The table lists density and volume per atom for 16 crystals of two elements, calculated with r2SCAN in the unnamed plane-wave code. The mean atomic mass is derived from the formula alone.

```
crystal   structure  density (g/cm³)  volume per atom (Å³)  mean atomic mass (u)
HfMo           Cmmm             12.5                 18.18                   137
PtS        P4_2/mmc             10.1                 18.67                   114
In3Sb    Cu3Au type              7.1                 27.41                   117
Ni2Si        P6/mmm              7.4                 10.83                    48
SiO2         P6_322              2.1                 15.87                    20
Si3Sn           R3m              3.6                 23.53                    51
CuAu3    Cu3Au type             16.9                 16.12                   164
Ti5Si3     P6_3/mcm              4.4                 15.35                    40
MgS3           Pmm2              2.7                 18.72                    30
AlNi      CsCl type              6.1                 11.74                    43
HfO2       P4_2/nmc             10.5                 11.09                    70
SiO2           Imma              1.8                 18.55                    20
MgI2       fluorite              4.4                 35.32                    93
HfS2      CdI2 type              5.7                 23.56                    81
Zr2O         rutile              6.9                 16.03                    66
Ta3N          P-3m1             15.7                 14.72                   139
```

By and large, the crystals with the higher density are also those with the higher mean atomic mass. Compare Ni2Si with MgI2. With 7.4 g/cm³, Ni2Si has the higher density (against 4.4 g/cm³), yet its mean atomic mass of 48 u is lower than the 93 u of MgI2.

More room per atom makes MgI2 the less dense crystal: 35.32 Å³, against 10.83 Å³ for Ni2Si. That more than offsets its heavier atoms. The tendency also fails for HfO2 and In3Sb. Although the density of HfO2 is higher (10.5 g/cm³ against 7.1 g/cm³), its mean atomic mass is lower (70 u against 117 u). Density is mean atomic mass over volume per atom. For In3Sb the heavier atoms are outweighed by a larger volume per atom (27.41 Å³ against 11.09 Å³ for HfO2), so In3Sb is the less dense of the two. The highest density belongs to CuAu3 (16.9 g/cm³), the lowest to SiO2 (Imma) (1.8 g/cm³). The 5 entries that contain silicon average 3.9 g/cm³ in density, against 9.0 g/cm³ for all other entries.